For this part of the work we calculated the minimum direct gap and density of 12 crystals that contain lanthanum, using PBEsol as implemented in VASP 6.6.1, and the results are collected in the table below.

| crystal | minimum direct gap (eV) | density (g/cm³) |
|---|---|---|
| LaLuTa2O8 (P2) | 4.081 | 8.828 |
| La4PtO8 (Cmmm) | 2.046 | 7.967 |
| LaInO3 (R-3c) | 2.954 | 7.186 |
| LaInO3 (P3m1) | 1.589 | 7.034 |
| LaCuTeS (P2_1/c) | 0.337 | 6.651 |
| LaScIn2O6 (R32) | 2.919 | 6.378 |
| La2YAlO6 (R-3) | 4.339 | 6.322 |
| LaAgO2 (P6_3/mmc) | 3.000 | 6.122 |
| LaYAl2O6 (Imm2) | 4.104 | 5.990 |
| Ba2LaNbO6 (Pmm2) | 2.788 | 5.672 |
| KLaZr2O6 (I-42m) | 3.717 | 5.540 |
| NaLaMg4Sb4 (P2/m) | 0.493 | 4.343 |

The density ranges from 4.343 g/cm³ for NaLaMg4Sb4 up to 8.828 g/cm³ for LaLuTa2O8. We see no clear relation between the minimum direct gap and the density in this table. LaLuTa2O8 and LaYAl2O6 have almost the same minimum direct gap (4.081 eV and 4.104 eV), yet their density differs clearly, at 8.828 g/cm³ and 5.990 g/cm³.